## Computed data for films that contain oxygen: surface energy and band gap

Listed below are the surface energy and band gap of 9 films that contain oxygen. All values were calculated with r2SCAN in the unnamed plane-wave code.

| crystal | crystal structure | film | surface energy (J/m²) | band gap (eV) |
|---|---|---|---|---|
| InCu3O2(0001) | R-3m | 16.2 Å | 0.17 | 0.0 |
| TiWO4(100) | Pmma | 5.9 Å | 1.10 | 0.0 |
| CoPdO2(10-10) | R-3m | 4.1 Å | 2.16 | 0.0 |
| NiMoO4(110) | Cmcm | 9.4 Å | 2.27 | 1.1 |
| ZnO(100) | P4_2/mnm | 8.3 Å | 0.76 | 1.5 |
| ZrTi3O8(100) | Cmmm | 9.7 Å | 1.02 | 1.9 |
| TaNbO5(010) | P2_1/m | 9.6 Å | 0.88 | 2.5 |
| AlGaTeO6(100) | P-42_1m | 4.6 Å | 1.29 | 2.6 |
| KClO3(11-20) | R3m | 17.1 Å | 0.18 | 5.7 |

In this set, the surface energy does not follow the band gap in any clear way.